None of the numbers below were measured. The net spin moments per atom of these 10 crystals that contain manganese were calculated with r2SCAN in VASP 6.6.1. The crystal structures were relaxed beforehand with PBE+U, a different method from the one used for these values. The mean atomic mass is not a calculated result. It follows directly from each crystal's formula.

| crystal | structure | mean atomic mass (u) | net moment per atom (μB) |
|---|---|---|---|
| Ba5Mn3O10 | I4/mmm | 56 | 0.611 |
| Na2Y2Mn3O10 | I4/mmm | 32 | 0.529 |
| CsMnGaO4 | Imm2 | 46 | 0.428 |
| Ca2NbMnO6 | P2_1/c | 32 | 0.400 |
| Ba3MnGaO6 | R-3c | 58 | 0.364 |
| CaMn3Sn4O12 | Im-3 | 44 | 0.250 |
| LiMn4Fe3O12 | Im-3 | 29 | 0.050 |
| CsMnNiF5 | C2/c | 43 | 0.000 |
| NaMn2BiO4 | P4/nmm | 51 | 0.000 |
| MnCd2B2O6 | P-1 | 36 | 0.000 |

Knowing the net spin moment per atom of a crystal here tells you little about its mean atomic mass.